# The mean nearest-neighbour distance and surface energy of films that contain silicon

The following data cover 12 films that contain silicon. Their mean nearest-neighbour distance and surface energy were calculated with PET-OMat-S, using UPET.

| crystal | crystal structure | film | mean nearest-neighbour distance (Å) | surface energy (J/m²) |
|---|---|---|---|---|
| HfSi(010) | Pnma | 5.6 Å | 2.55 | 1.783 |
| HfCoSi(110) | half-Heusler | 8.1 Å | 2.38 | 1.594 |
| Si2Ge5C3(11-20) | R3m | 6.9 Å | 2.02 | 0.650 |
| Nb2MoSi6(001) | C222 | 13.1 Å | 2.56 | 1.828 |
| TaWSi4(100) | Cmmm | 9.2 Å | 2.60 | 1.980 |
| Si5Pb(110) | C2/m | 3.9 Å | 2.40 | 0.697 |
| CoNi2Si6(001) | Immm | 11.3 Å | 2.31 | 1.309 |
| NbSiC2(11-20) | P3m1 | 4.8 Å | 1.91 | 1.831 |
| Ta2NbSi2Ge4(001) | C222 | 20.0 Å | 2.62 | 1.400 |
| MoSi3C4(11-20) | P3m1 | 6.2 Å | 1.84 | 2.171 |
| FeMoSi2(100) | P2_1 | 13.9 Å | 2.35 | 2.587 |
| LuMnCoSi2(100) | I-4m2 | 5.8 Å | 2.41 | 1.990 |

The values of mean nearest-neighbour distance span the interval between MoSi3C4(11-20), with 1.84 Å, and Ta2NbSi2Ge4(001), with 2.62 Å. No clear pattern links the surface energy to the mean nearest-neighbour distance in these data.